## Calculated values for crystals of four elements, minimum direct gap and refractive index

This memo covers 12 crystals of four elements. Their minimum direct gap and refractive index come from AM05 calculations run in VASP 6.6.1 and are given in the table that follows. Structural relaxation was done separately, with r2SCAN, ahead of the calculations reported here.

```
crystal,structure,minimum direct gap (eV),long-wavelength refractive index
TaNbBi2O8,P2,2.3,2.57
Ba2CuO2F,R-3m,2.3,1.91
CuCSN,P6_3mc,2.4,2.19
ZnAlNO,Pmc2_1,2.4,2.12
RbKNb2O6,R3m,2.5,2.30
KLiNb2O6,R3m,2.6,2.27
CsKNb2O6,R3m,2.8,2.24
Mg2ZnC3N6,C2/m,3.2,1.95
TaNbGa2O8,P2,3.3,2.30
Hf2SiSnO8,I-4m2,3.6,2.06
Sc2TaNbO8,P2,3.6,2.31
La2CdSiO6,R-3,4.1,2.21
```

Of the crystals listed, TaNbBi2O8 has the highest refractive index (2.57) and Ba2CuO2F has the lowest refractive index (1.91). Comparing the minimum direct gap column with the refractive index column, we find no clear pattern between the two.